**The density and mean nearest-neighbour distance of crystals that contain hafnium from calculation**

This table covers 13 crystals that contain hafnium. For each of them it gives the density and mean nearest-neighbour distance. The values come from SevenNet-0+D3(BJ) calculations run in SevenNet 0.13.0.

| crystal | structure | density (g/cm³) | mean nearest-neighbour distance (Å) |
|---|---|---|---|
| HfO2 | fluorite | 10.86 | 2.1861 |
| HfTiN2Cl2 | P2_1/m | 5.06 | 2.1836 |
| Mg2HfGeO6 | R3 | 6.17 | 1.9690 |
| HfSi2PbO8 | Imm2 | 7.53 | 1.8166 |
| Hf2SnPbO6 | Amm2 | 9.07 | 2.0849 |
| HfTiPb2O6 | Amm2 | 9.00 | 2.0324 |
| Ba2HfS4 | I4/mmm | 5.06 | 2.6688 |
| SrHfNb2O8 | Cm | 5.81 | 1.9724 |
| KLaHf2O6 | Amm2 | 7.56 | 2.1929 |
| ZrHfSi2O8 | Imm2 | 6.10 | 1.8136 |
| ZrHf2TiO8 | I-4 | 7.90 | 1.9791 |
| ZrHf3Se8 | P-42m | 7.59 | 2.6891 |
| HfCl4 | P2/c | 4.01 | 2.3848 |

The mean nearest-neighbour distances and the densities of these crystals appear unrelated. The density ranges from 4.01 g/cm³ for HfCl4 to 10.86 g/cm³ for HfO2.